### Crystals of two elements: calculated maximum zone-centre phonon frequency without LO shift and c-axis lattice thermal conductivity at 300 K

Using VASP 6.6.1 with r2SCAN, we computed the maximum zone-centre phonon frequency without LO shift and c-axis lattice thermal conductivity at 300 K of 13 crystals of two elements, and the table reports the results.

| crystal | structure | max. phonon at Γ, no LO shift (cm⁻¹) | c-axis lattice thermal conductivity at 300 K (W/(m K)) |
|---|---|---|---|
| MgTe | NiAs type | 309 | 3.4 |
| HfO2 | P4_2/nmc | 687 | 3.7 |
| BaO | P6_3/mmc | 253 | 9.6 |
| Si7Sn | R3 | 472 | 17.1 |
| Si2Sn | I4_1/amd | 437 | 32.0 |
| Si7Sn | I-42m | 506 | 38.8 |
| Al2O3 | R-3c | 762 | 40.3 |
| AlAs | P4_2/mnm | 379 | 44.2 |
| SnO2 | rutile | 765 | 61.1 |
| Si7C | I-42m | 692 | 88.0 |
| AlP | wurtzite | 439 | 89.4 |
| BAs | R-3m | 858 | 157.4 |
| AlN | P4_2/mnm | 835 | 316.7 |

The c-axis lattice thermal conductivity at 300 K ranges from 3.4 W/(m K) for MgTe to 316.7 W/(m K) for AlN. Crystals with a higher c-axis lattice thermal conductivity at 300 K tend to have a higher maximum zone-centre phonon frequency without LO shift as well, although the trend is not strict. AlAs runs against this trend. Its c-axis lattice thermal conductivity at 300 K is higher than that of HfO2 (44.2 W/(m K) against 3.7 W/(m K)), yet its maximum zone-centre phonon frequency without LO shift is lower (379 cm⁻¹ against 687 cm⁻¹). AlP and Al2O3 also depart from the trend. Although AlP has the higher c-axis lattice thermal conductivity at 300 K of the two, 89.4 W/(m K) compared with 40.3 W/(m K), its maximum zone-centre phonon frequency without LO shift is lower, 439 cm⁻¹ against 762 cm⁻¹. With almost equal c-axis lattice thermal conductivities at 300 K (88.0 W/(m K) for Si7C, 89.4 W/(m K) for AlP), the two crystals still differ distinctly in maximum zone-centre phonon frequency without LO shift: 692 cm⁻¹ against 439 cm⁻¹. Averaged over the 4 crystals that contain aluminium, the c-axis lattice thermal conductivity at 300 K is 122.7 W/(m K). For the remaining crystals, the average is 45.7 W/(m K).